For 17 crystals of two elements, we calculated the Fermi velocity and density of states near the Fermi level with r2SCAN+rVV10 as implemented in VASP 6.6.1. Structural relaxation was carried out earlier with a separate method, r2SCAN. The calculations do not provide the mean atomic mass. It is obtained from the formula of each crystal.

| crystal | structure | mean atomic mass (u) | mean Fermi velocity (×10⁵ m/s) | DOS within 0.2 eV of the Fermi level (states/eV per atom) |
|---|---|---|---|---|
| AgAu | WC type | 152 | 13.6 | 0.275 |
| ZnNi | P4/mmm | 62 | 7.4 | 0.284 |
| RhGe | zinc blende | 88 | 8.8 | 0.371 |
| TiNi3 | Cu3Au type | 56 | 2.2 | 0.388 |
| NiAs | NiAs type | 67 | 6.6 | 0.475 |
| MoB2 | P6/mmm | 39 | 6.7 | 0.478 |
| GaSb | rock salt | 96 | 11.7 | 0.547 |
| TiAl3 | Cu3Au type | 32 | 5.4 | 0.550 |
| Pt2Mo | Immm | 162 | 5.4 | 0.603 |
| LaTe | rock salt | 133 | 6.6 | 0.681 |
| IrW | Cmmm | 188 | 4.2 | 0.695 |
| RhW | Pmma | 143 | 5.4 | 0.701 |
| ZrSi2 | I4/mmm | 49 | 5.2 | 0.710 |
| MgZr3 | I4/mmm | 74 | 2.5 | 0.779 |
| Zr3In | I4/mmm | 97 | 3.3 | 0.839 |
| Ru2P | antifluorite | 78 | 4.9 | 1.231 |
| NiIr | Cmmm | 125 | 3.2 | 1.599 |

The highest Fermi velocity in the table belongs to AgAu, at 13.6 ×10⁵ m/s, and the lowest Fermi velocity to TiNi3, at 2.2 ×10⁵ m/s. Crystals with a higher density of states near the Fermi level tend to have a lower Fermi velocity. A departure from this pattern appears for RhW and TiNi3. The density of states near the Fermi level is higher for RhW (0.701 states/eV per atom) than for TiNi3 (0.388 states/eV per atom), yet the Fermi velocity is higher for RhW (5.4 ×10⁵ m/s) than for TiNi3 (2.2 ×10⁵ m/s).